A data brief on crystals of two elements: elastic constant C44 and Fermi velocity

The table below gives the elastic constant C44 and Fermi velocity of 7 crystals of two elements, calculated with PBE+D3 in CP2K.

| crystal | C44 (GPa) | mean Fermi velocity (×10⁵ m/s) |
|---|---|---|
| Li3Ga (Fm-3m) | 32.5 | 8.385 |
| CdSe (rock salt) | 28.8 | 4.186 |
| Li3In (Fm-3m) | 28.0 | 8.690 |
| SrTl (CsCl type) | 21.5 | 7.898 |
| LuS (rock salt) | 20.4 | 9.488 |
| Li3Zn (Fm-3m) | 19.3 | 7.720 |
| BaLi2 (P6/mmm) | 9.5 | 4.665 |

The elastic constant C44 is highest for Li3Ga and lowest for BaLi2, with values of 32.5 GPa and 9.5 GPa. In this table, the Fermi velocity and the elastic constant C44 show no clear relation to each other.